### Results for crystals of space group P4/mmm that contain oxygen: volume per atom and density

The following table holds volume per atom and density of 12 crystals of space group P4/mmm that contain oxygen, as computed with PET-MAD-S 1.6 in UPET 0.3.1. The column of mean atomic mass comes from the chemical formula alone.

| crystal | volume per atom (Å³) | density (g/cm³) | mean atomic mass (u) |
|---|---|---|---|
| NaLaPb2O6 | 14.954 | 7.5 | 67.2 |
| Ba2ZrHfO6 | 14.698 | 7.2 | 64.0 |
| WSO2 | 16.905 | 6.1 | 62.0 |
| KHf2InO6 | 13.553 | 7.4 | 60.7 |
| Ba2ZrNbO6 | 14.321 | 6.4 | 55.5 |
| W2MoO9 | 13.653 | 6.2 | 50.6 |
| BaSrZr2O6 | 14.532 | 5.8 | 50.3 |
| La2AlRuO6 | 11.553 | 7.2 | 50.2 |
| OsTcO6 | 12.970 | 6.1 | 47.9 |
| MgCdO2 | 11.548 | 6.1 | 42.2 |
| Sr2CaTi3O9 | 11.748 | 4.7 | 33.5 |
| Mg6ZnCdO8 | 9.957 | 4.7 | 28.2 |

The table shows the density mostly following the mean atomic mass: higher mean atomic mass, higher density. Compare WSO2 with La2AlRuO6: the mean atomic mass of WSO2 is higher (62.0 u against 50.2 u), and still its density is lower, at 6.1 g/cm³ against 7.2 g/cm³. The comparison of WSO2 and La2AlRuO6 follows from the volumes. The atoms of WSO2 occupy 16.905 Å³ each, those of La2AlRuO6 only 11.553 Å³. With density given by mean atomic mass over volume per atom, WSO2 ends up less dense even though its atoms are heavier. A close match in mean atomic mass (50.3 u for BaSrZr2O6, 50.2 u for La2AlRuO6) goes with a clear difference in density (5.8 g/cm³ against 7.2 g/cm³).